# Crystals of space group P4mm: mean nearest-neighbour distance and formation energy

Each row gives the calculated mean nearest-neighbour distance and formation energy of one of 14 crystals of space group P4mm (r2SCAN, VASP 6.6.1).

\begin{tabular}{lrr}
\hline
crystal & mean nearest-neighbour distance (Å) & formation energy (eV/atom) \\
\hline
WMoP2O10 & 1.6298 & -2.2768 \\
MoTeO6 & 1.8410 & -1.4866 \\
BaTi2PbO6 & 2.0432 & -2.9973 \\
ZrHfPb2O6 & 2.1333 & -2.8000 \\
WMoS6 & 2.2089 & -0.1455 \\
WMoSe6 & 2.3369 & 0.0813 \\
TiPbSe3 & 2.5273 & -0.8770 \\
Li2Cu2TeSe & 2.6161 & -0.6822 \\
BaHfSb2S2 & 2.7949 & -1.1411 \\
In2SbAs & 2.8100 & -0.0487 \\
K2Cu2TeSe & 2.8615 & -0.6696 \\
AgSn & 2.9689 & 0.1516 \\
In4Ag3Sn & 3.0581 & 0.0418 \\
Ca4AlBi & 3.2213 & -0.4817 \\
\hline
\end{tabular}

Where the mean nearest-neighbour distance is larger, the formation energy tends to be higher too. Compare K2Cu2TeSe and WMoSe6: the mean nearest-neighbour distance is 2.8615 Å against 2.3369 Å, so larger for K2Cu2TeSe, but the formation energy of K2Cu2TeSe, -0.6696 eV/atom, is lower than the 0.0813 eV/atom of WMoSe6. The 4 crystals that contain oxygen average -2.3902 eV/atom in formation energy, the others -0.3771 eV/atom.